# Point defects in crystals that contain nitrogen: calculated gap between filled and empty levels, change in volume per atom and distance to the site's neighbours

We report the gap between filled and empty levels, change in volume per atom and distance to the site's neighbours of 7 point defects in crystals that contain nitrogen. Each value was calculated with PBEsol, as implemented in the unnamed code.

```
crystal,crystal structure,defect,gap between filled and empty levels (eV),change in volume (%),mean distance to neighbours (Å)
Y2C3N6,C2/m,16.7% As,1.179,25.53,1.7880
AlN,wurtzite,6.25% C,0.293,1.09,1.9596
SiN2,Pa-3,"Ti-doped, cell of 48 atoms",1.760,1.88,2.0064
ScAl2N3,P6_3mc,4.17% C,0.346,0.55,2.0388
SiGe5N8,I-4,"S-doped, cell of 28 atoms",0.000,4.84,2.2594
Y2Sc2In3N7,Imm2,14.3% C,0.000,1.48,2.3541
GaIn3AsN3,Cm,"16.7% S, +1% biaxial strain in the (11-20) plane",0.000,2.44,2.5321
```

The distance to the site's neighbours mostly decreases as the gap between filled and empty levels increases. The trend does not hold for Ti-doped SiN2 and Y2C3N6 with 16.7% As. Although the gap between filled and empty levels of Ti-doped SiN2 is larger (1.760 eV compared with 1.179 eV), its distance to the site's neighbours is larger, at 2.0064 Å against 1.7880 Å.